This table gives the substitution energy and change in volume per atom of 14 rhenium-doped crystals. The values come from PBEsol calculations run in the unnamed code.

| crystal | crystal structure | defect | substitution energy (eV) | change in volume (%) |
|---|---|---|---|---|
| NiO | R-3m | Re-doped, cell of 28 atoms | 2.5 | 2.98 |
| PbTiO3 | P4mm | Re-doped, cell of 40 atoms | 4.1 | 1.57 |
| BiFeO3 | R3c | Re-doped, cell of 40 atoms | 0.7 | 1.13 |
| GaN | wurtzite | Re-doped, cell of 36 atoms | 5.2 | 1.12 |
| MnAl12 | Im-3 | Re-doped, cell of 52 atoms | -0.4 | 0.68 |
| MgO | rock salt | Re-doped, cell of 54 atoms | 7.7 | 0.47 |
| ZnS | P6_3mc | Re-doped, cell of 48 atoms | 4.8 | -0.08 |
| ZnTe | zinc blende | Re-doped, cell of 32 atoms | 4.7 | -0.19 |
| Ta3N5 | Cmcm | Re-doped, cell of 48 atoms | 4.3 | -0.38 |
| CdS | zinc blende | Re-doped, cell of 32 atoms | 4.1 | -0.75 |
| CdTe | zinc blende | Re-doped, cell of 32 atoms | 4.6 | -0.87 |
| InAs | zinc blende | Re-doped, cell of 32 atoms | 3.0 | -1.40 |
| In2S3 | R-3c | Re-doped, cell of 30 atoms | 1.4 | -1.70 |
| CdAs2 | I4_122 | Re-doped, cell of 24 atoms | 3.4 | -3.34 |

These data show no clear dependence of the substitution energy on the change in volume per atom. Re-doped BiFeO3 and Re-doped GaN have nearly the same change in volume per atom, at 1.13 % and 1.12 %. Their values of the substitution energy differ clearly, at 0.7 eV and 5.2 eV. The 4 crystals that contain oxygen have a mean change in volume per atom of 1.54 %. The other crystals have a mean of -0.69 %. The pure elements serve as the source and sink of exchanged atoms. All defects are neutral.